### Arsenic-doped crystals that contain antimony, distance to the site's neighbours, change in volume per atom and density of states near the Fermi level

The 9 arsenic-doped crystals that contain antimony in the table are listed with their distance to the site's neighbours, change in volume per atom and density of states near the Fermi level. These were obtained from calculations with r2SCAN in VASP 6.6.1.

| crystal | crystal structure | defect | mean distance to neighbours (Å) | change in volume (%) | DOS within 0.4 eV of the Fermi level (states/eV per atom) |
|---|---|---|---|---|---|
| NiSbS | P2_13 | As-doped, cell of 24 atoms | 2.419 | -1.48 | 0.46 |
| SrCuSb | P6_3/mmc | As-doped, cell of 24 atoms | 2.475 | -1.74 | 0.18 |
| AlGa2Sb2P | P3m1 | As-doped, cell of 24 atoms | 2.478 | -2.10 | 0.04 |
| Cu3SbSe4 | I-42m | As-doped, cell of 32 atoms | 2.484 | -1.35 | 0.34 |
| MnPtSb | half-Heusler | As-doped, cell of 24 atoms | 2.617 | -1.37 | 0.31 |
| AuSb2 | Pa-3 | As-doped, cell of 24 atoms | 2.703 | -1.22 | 0.39 |
| ScPd6Sb | P4/mmm | As-doped, cell of 32 atoms | 2.810 | -0.79 | 0.45 |
| Nb3Sb | Pm-3n | As-doped, cell of 32 atoms | 2.897 | -1.05 | 0.66 |
| SnSb | rock salt | As-doped, cell of 32 atoms | 3.009 | -0.15 | 0.43 |

The largest distance to the site's neighbours belongs to As-doped SnSb (3.009 Å), the smallest distance to the site's neighbours to As-doped NiSbS (2.419 Å). In most cases, a crystal whose distance to the site's neighbours is larger also has a larger change in volume per atom. Compare As-doped AlGa2Sb2P with As-doped NiSbS: the distance to the site's neighbours is 2.478 Å and 2.419 Å, so As-doped AlGa2Sb2P has the larger distance to the site's neighbours. The change in volume per atom of As-doped AlGa2Sb2P (-2.10 %) is nevertheless smaller than that of As-doped NiSbS (-1.48 %).